Crystals that contain lithium compared by elastic constant C13, density and elastic constant C11

For 8 crystals that contain lithium, we calculated the elastic constant C13, density and elastic constant C11 with PET-MAD-S 1.6, using UPET 0.3.1. The results are collected in the table that follows.

| crystal | C13 (GPa) | density (g/cm³) | C11 (GPa) |
|---|---|---|---|
| LiCu3Sn2 (P-3m1) | 47.66 | 6.711 | 86.7 |
| LiCu4Bi2P (P4/mmm) | 40.67 | 6.994 | 49.1 |
| Li2CdSiS4 (I-42m) | 33.89 | 2.867 | 69.7 |
| Li4CdP2 (R-3m) | 6.99 | 2.500 | 75.2 |
| Li9Ge4 (P6_3/mmc) | -3.09 | 2.899 | 69.9 |
| BaSrLi2H6 (P4/mmm) | 11.13 | 3.429 | 87.5 |
| LiLaGa3 (I-4m2) | 39.58 | 5.955 | 118.7 |
| LiSbTe2 (R-3m) | 17.14 | 5.635 | 61.7 |

The highest elastic constant C13 belongs to LiCu3Sn2 (47.66 GPa), while Li9Ge4 has the lowest (-3.09 GPa). The elastic constant C13 and the density are broadly linked, in that crystals with a higher elastic constant C13 mostly show a higher density. The tendency does not hold everywhere. Compared with BaSrLi2H6, Li2CdSiS4 has a higher elastic constant C13 (33.89 GPa against 11.13 GPa) but a lower density (2.867 g/cm³ against 3.429 g/cm³).